This table holds the volume per atom, effective hole mass and density for 7 crystals that contain barium. None of it is measured: the numbers were computed with PBEsol+D3, using SIESTA 5.4.2. Unlike the other columns, the mean atomic mass is simply worked out from the formula.

\begin{tabular}{lrrrrr}
\hline
crystal & structure & volume per atom (Å³) & hole mass (mₑ) & mean atomic mass (u) & density (g/cm³) \\
\hline
BaSrCd4P4 & C2/m & 23.4 & 0.2 & 80 & 5.66 \\
BaSrO4 & Cmmm & 14.9 & 2.6 & 48 & 5.37 \\
BaB2S4 & Cc & 20.1 & 1.3 & 41 & 3.39 \\
BaSrO4 & I422 & 14.7 & 1.2 & 48 & 5.45 \\
BaSnF4 & P4/nmm & 16.6 & 2.3 & 55 & 5.54 \\
BaBrF & P4/nmm & 24.2 & 1.0 & 79 & 5.41 \\
Ba4As2O & I4/mmm & 31.7 & 0.3 & 102 & 5.35 \\
\hline
\end{tabular}

Of all the entries, BaSrO4 (Cmmm) has the largest effective hole mass, at 2.6 mₑ, and BaSrCd4P4 has the smallest, at 0.2 mₑ. The mean atomic mass and the effective hole mass mostly move in opposite directions here, with a few crystals out of step. For BaSrO4 (Cmmm) and BaB2S4 the rule breaks down. The mean atomic mass is 48 u for BaSrO4 (Cmmm) and 41 u for BaB2S4, while the effective hole mass is 2.6 mₑ for BaSrO4 (Cmmm) and 1.3 mₑ for BaB2S4, so the effective hole mass of BaSrO4 (Cmmm) is larger.